Data set on films that contain germanium: electron affinity, minimum direct gap and ionisation energy

In the table, 9 films that contain germanium are listed together with their electron affinity, minimum direct gap and ionisation energy, obtained from PW91 calculations performed in VASP. These calculations start from structures relaxed with a different method, PBE.

| crystal | crystal structure | film | electron affinity (eV) | minimum direct gap (eV) | ionisation energy (eV) |
|---|---|---|---|---|---|
| GeO2(001) | P4_12_12 | 11.0 Å | 6.281 | 1.866 | 8.14 |
| SiGeO4(100) | Cmmm | 6.1 Å | 5.177 | 3.072 | 8.25 |
| GeSe2(010) | Fdd2 | 16.1 Å | 4.739 | 1.045 | 5.78 |
| Si3GeC2(100) | C2 | 10.2 Å | 4.644 | 0.213 | 4.86 |
| SnGeSiC(11-20) | P3m1 | 7.5 Å | 4.434 | 0.159 | 4.59 |
| GeSn(110) | zinc blende | 4.4 Å, H-capped | 3.597 | 1.661 | 5.00 |
| SiGe5(100) | Imm2 | 8.1 Å, H-capped | 3.577 | 1.230 | 4.60 |
| SiGe3(10-10) | P6_3mc | 3.5 Å, H-capped | 3.341 | 1.644 | 4.97 |
| Mg2Ge(111) | antifluorite | 11.1 Å | 2.793 | 0.723 | 3.35 |

Of the crystals listed, SiGeO4(100) has the largest minimum direct gap, 3.072 eV, and SnGeSiC(11-20) has the smallest minimum direct gap, 0.159 eV. The ionisation energies roughly follow the minimum direct gaps, with the higher ionisation energies found mostly among the crystals of larger minimum direct gap. Compare SiGe3(10-10) and GeSe2(010): the minimum direct gap is larger for SiGe3(10-10) (1.644 eV against 1.045 eV), whereas the ionisation energy of SiGe3(10-10) is lower (4.97 eV against 5.78 eV). This does not follow the tendency.